Each row is one of 14 crystals that contain phosphorus. The columns hold density and mean nearest-neighbour distance. The values come from r2SCAN calculations run in the unnamed code.

<table>
<tr><th>crystal</th><th>density (g/cm³)</th><th>mean nearest-neighbour distance (Å)</th></tr>
<tr><td>ThPS (P4/nmm)</td><td>7.6</td><td>2.89</td></tr>
<tr><td>SrCd2AsP (P4mm)</td><td>5.0</td><td>2.73</td></tr>
<tr><td>Al6Sb2As3P (P3m1)</td><td>4.7</td><td>2.63</td></tr>
<tr><td>Al2InSb2P (P3m1)</td><td>4.4</td><td>2.60</td></tr>
<tr><td>AlInBiP (R3m)</td><td>5.6</td><td>2.60</td></tr>
<tr><td>Ga2In2Sb3P (Cmm2)</td><td>5.4</td><td>2.57</td></tr>
<tr><td>Ga6In6Sb9AsP2 (P1)</td><td>5.4</td><td>2.57</td></tr>
<tr><td>BaRu2P2 (I4/mmm)</td><td>6.7</td><td>2.54</td></tr>
<tr><td>Ga6SbAs2P3 (C2)</td><td>4.8</td><td>2.41</td></tr>
<tr><td>Al2GaAsP2 (Cm)</td><td>3.4</td><td>2.38</td></tr>
<tr><td>Pt3P (I-4)</td><td>16.7</td><td>2.35</td></tr>
<tr><td>Be2Pb2AsP3 (R3m)</td><td>5.7</td><td>2.35</td></tr>
<tr><td>BePbP2 (R3m)</td><td>5.4</td><td>2.32</td></tr>
<tr><td>Al2In2P3N (P3m1)</td><td>4.0</td><td>2.31</td></tr>
</table>

Knowing the mean nearest-neighbour distance of a crystal here says little about its density. The density ranges from 3.4 g/cm³ for Al2GaAsP2 to 16.7 g/cm³ for Pt3P.